### Electron affinity and surface energy of films with (110) faces

This entry covers 10 films with (110) faces. Their electron affinity and surface energy come from HSE06 calculations run in VASP 6.6.1.

```
crystal        crystal structure    film  electron affinity (eV)  surface energy (J/m²)
AlWO4(110)                  C2/m  14.5 Å                    4.14                   1.51
SnS2(110)                  I-42d   8.1 Å                    4.54                   0.56
MgSiO3(110)                 Cmcm  10.3 Å                    1.99                   1.48
Ba4P2O(110)                 Cmce  16.2 Å                    1.31                   0.54
Mn2As2O7(110)               C2/m  15.7 Å                    3.76                   0.41
Sr2ZnAsP(110)             Cmc2_1   4.1 Å                    1.88                   0.66
TaNO(110)                 P2_1/c   7.0 Å                    3.12                   1.76
HfO2(110)                 P2_1/c  10.8 Å                    1.57                   1.49
MgZnTe2(110)               I-42d  20.0 Å                    3.17                   0.31
Pb3TeSe2(110)               P2/m   3.8 Å                    3.73                   0.41
```

Sorting the crystals by electron affinity does not bring any clear order into the surface energy. Looking at the electron affinity, Ba4P2O(110) is at the low end of the table with 1.31 eV and SnS2(110) at the high end with 4.54 eV. TaNO(110) and MgZnTe2(110) have nearly the same electron affinity (3.12 eV and 3.17 eV) but clearly different surface energies (1.76 J/m² and 0.31 J/m²).